This entry records calculated Young's modulus and elastic constant C13 for 12 crystals that contain magnesium. All values were obtained with MACE-MPA-0 as implemented in MACE.

\begin{tabular}{lrrr}
\hline
crystal & structure & Young's modulus (GPa) & C13 (GPa) \\
\hline
MgSnO3 & R-3 & 192 & 83.0 \\
MgGa6Fe6 & P6/mmm & 153 & 39.1 \\
Sr2Li2Mg2O5 & P-3m1 & 139 & 55.9 \\
MgZn4SeS4 & R3m & 72 & 37.1 \\
Mg2CdAsP & P-4m2 & 66 & 37.0 \\
MgMnCdO3 & P3m1 & 56 & 72.5 \\
MgCdSe2 & P-3m1 & 52 & 38.6 \\
Mg2HgS3 & P3m1 & 47 & 36.6 \\
Mg2HgS3 & P6\_3mc & 47 & 36.0 \\
Mg2TeS & R3m & 42 & 32.4 \\
MgZn2Cd2Te5 & R3m & 38 & 23.2 \\
BaMgAsCl & P4/nmm & 18 & 20.8 \\
\hline
\end{tabular}

The elastic constant C13 ranges from 20.8 GPa for BaMgAsCl to 83.0 GPa for MgSnO3. In most cases, a crystal with a higher Young's modulus also has a higher elastic constant C13. Comparing MgGa6Fe6 with MgMnCdO3 gives a counterexample. The Young's modulus is higher for MgGa6Fe6 (153 GPa against 56 GPa), while the elastic constant C13 is lower (39.1 GPa against 72.5 GPa). Likewise, Mg2CdAsP does not follow the tendency when set beside MgCdSe2. Its Young's modulus is higher (66 GPa against 52 GPa for MgCdSe2), and yet its elastic constant C13 (37.0 GPa) is lower than that of MgCdSe2 (38.6 GPa). For the 3 entries that contain oxygen, the elastic constant C13 averages 70.5 GPa. The remaining entries average 33.4 GPa.

Calculations of this kind do not establish whether all of these crystals can be made, and some of them exist only on paper.